Results for films that contain carbon: work function and density of states near the Fermi level

The table below gives the work function and density of states near the Fermi level of 16 films that contain carbon. All values were calculated with PBE in Quantum ESPRESSO.

| crystal | crystal structure | film | work function (eV) | DOS within 0.2 eV of the Fermi level (states/eV per atom) |
|---|---|---|---|---|
| LaC2(110) | I4/mmm | 11.2 Å | 2.416 | 0.37 |
| Ti4CN3(110) | P4/mmm | 10.7 Å | 3.152 | 0.45 |
| Zr2CN(010) | C2/m | 4.9 Å | 3.183 | 0.42 |
| HfWC(11-20) | P3m1 | 6.2 Å | 3.453 | 0.65 |
| HfTiC(100) | Cmmm | 10.6 Å | 3.468 | 0.82 |
| V2C(010) | Pbcn | 5.7 Å | 3.525 | 1.06 |
| TaC(001) | rock salt | 17.9 Å | 3.585 | 0.33 |
| ZrTiCS(11-20) | R3m | 5.0 Å | 3.613 | 0.56 |
| Hf4CN(100) | Cmmm | 15.2 Å | 3.619 | 0.60 |
| Ti4CN(100) | C2/m | 8.9 Å | 3.824 | 0.87 |
| Ta2NbC3(001) | Immm | 9.5 Å | 4.008 | 0.41 |
| Nb2MoCN2(11-20) | P-6m2 | 8.9 Å | 4.136 | 0.49 |
| Mo2C(010) | Pbcn | 6.1 Å | 4.197 | 0.78 |
| Ta3Mo3C2N4(10-10) | – | 8 Å, C at the surface | 4.642 | 0.44 |
| Hf3Ti2C5(001) | – | 12 Å, Ti at the surface | 4.838 | 0.18 |
| Pd2BC2(110) | I4/mmm | 8.2 Å | 4.989 | 0.41 |

No crystal in the table exceeds the work function of Pd2BC2(110), which is 4.989 eV, and none falls below that of LaC2(110), which is 2.416 eV. Knowing the work function of a crystal in this table tells little about its density of states near the Fermi level.

The work function hardly differs between V2C(010) (3.525 eV) and TaC(001) (3.585 eV), while the density of states near the Fermi level does: 1.06 states/eV per atom for V2C(010), 0.33 states/eV per atom for TaC(001). If we separate the 3 crystals that contain molybdenum from the rest, their mean work function is 4.325 eV, against 3.667 eV for the rest.